**Sheets that contain selenium, calculated effective electron mass and layer spacing**

Calculations with PBE+D3(BJ) in VASP gave effective electron mass and layer spacing for 13 sheets that contain selenium, as tabulated below.

```
crystal	form	electron mass (mₑ)	layer spacing (Å)
Hf2Sn2Se5S3	2 layers	0.59	6.0398
In2SeS	3 layers	0.17	8.1655
GaInSeS	4 layers	0.17	8.0397
GaSe	2 layers	0.14	7.9494
SnSe2	3 layers	0.45	6.0206
BiSbTe2Se	2 layers	0.08	9.9115
Bi2Te2Se	3 layers	0.08	9.9194
HfSeS	5 layers	0.40	5.9321
MoTeSe	3 layers	0.57	6.6320
Bi2Sb4Te3Se6	2 layers	0.10	9.6581
SnSeS	4 layers	0.36	5.9396
ZrHfSe2S2	2 layers	0.38	5.9324
HgSnSe2	2 layers	0.30	4.7376
```

At the top of the layer spacing range is Bi2Te2Se with 9.9194 Å. At the bottom is HgSnSe2 with 4.7376 Å. Layer spacing and effective electron mass tend to move in opposite directions: where layer spacing is larger, effective electron mass is usually smaller. Compare Hf2Sn2Se5S3 and HgSnSe2: Hf2Sn2Se5S3 has the larger layer spacing (6.0398 Å, 4.7376 Å), yet its effective electron mass of 0.59 mₑ is larger than that of HgSnSe2, 0.30 mₑ. The layer spacing of Hf2Sn2Se5S3 is 6.0398 Å, close to 5.9396 Å for SnSeS. Their effective electron mass values, 0.59 mₑ and 0.36 mₑ, are clearly apart.